# Product of resistivity and mean free path and formation energy of crystals that contain tantalum

PW91 calculations in VASP 6.6.1 supplied the product of resistivity and mean free path and formation energy of the 7 crystals that contain tantalum in the following table. Mean atomic masses were obtained from the formulae rather than computed.

```
crystal           resistivity × mean free path (×10⁻¹⁶ Ω m²)  formation energy (eV/atom)  mean atomic mass (u)
TaNbSi (P3m1)                                         13.044                       -0.04                100.65
TaNb (CsCl type)                                       4.087                        0.00                136.93
TaV (CsCl type)                                        3.901                        0.02                115.95
TiTaSi (P3m1)                                         13.632                       -0.07                 85.63
TaSi (CsCl type)                                       6.989                       -0.04                104.52
TaC (rock salt)                                        7.091                       -0.66                 96.48
TaMo (CsCl type)                                       6.894                       -0.18                138.45
```

Sorting the table by mean atomic mass shows the product of resistivity and mean free path decreasing for the most part. TaMo and TaV do not fit the pattern. With 138.45 u, TaMo has a higher mean atomic mass than TaV with 115.95 u, yet the product of resistivity and mean free path of TaMo (6.894 ×10⁻¹⁶ Ω m²) is larger than that of TaV (3.901 ×10⁻¹⁶ Ω m²).